# Calculated maximum atomic spin moment and density of states near the Fermi level of crystals of space group P-6m2

We look at 11 crystals of space group P-6m2. The table gives their maximum atomic spin moment and density of states near the Fermi level. The values were calculated in CP2K 2026.2 with LDA. Before these calculations, the structures had been relaxed with PBE. The mean atomic mass is not a calculated result. It follows from the formula.

| crystal | mean atomic mass (u) | max. spin moment of an atom (μB) | DOS within 0.2 eV of the Fermi level (states/eV per atom) |
|---|---|---|---|
| Cr3Fe3Pb2 | 92.24 | 0.000 | 2.002 |
| Cr3Fe3Sn2 | 70.12 | 0.000 | 1.804 |
| AlCo4Ge | 55.89 | 0.000 | 1.534 |
| Co4GeBi | 86.22 | 0.000 | 1.210 |
| Cr6GaBi | 73.83 | 0.324 | 1.128 |
| TiCo4Ge | 59.37 | 0.000 | 1.112 |
| Fe2TeSe | 79.57 | 2.492 | 1.062 |
| Mn6SnBi | 82.16 | 2.123 | 1.010 |
| Mn3Fe3Sn2 | 71.22 | 2.475 | 0.994 |
| Mn2BiSb | 110.15 | 3.818 | 0.520 |
| Sc2MnSiN4 | 28.62 | 4.095 | 0.203 |

Of all the crystals, Cr3Fe3Pb2 has the highest density of states near the Fermi level. It is 2.002 states/eV per atom. At the other end stands Sc2MnSiN4, with 0.203 states/eV per atom. The density of states near the Fermi level and the maximum atomic spin moment mostly move in opposite ways. A crystal with a higher density of states near the Fermi level usually has a smaller maximum atomic spin moment. The trend has exceptions. One is Cr6GaBi. Its density of states near the Fermi level is 1.128 states/eV per atom, above the 1.112 states/eV per atom of TiCo4Ge. But its maximum atomic spin moment, 0.324 μB, is larger than the 0.000 μB of TiCo4Ge. On average, the density of states near the Fermi level is 0.682 states/eV per atom for the crystals that contain manganese, of which there are 4. It is 1.407 states/eV per atom for the rest.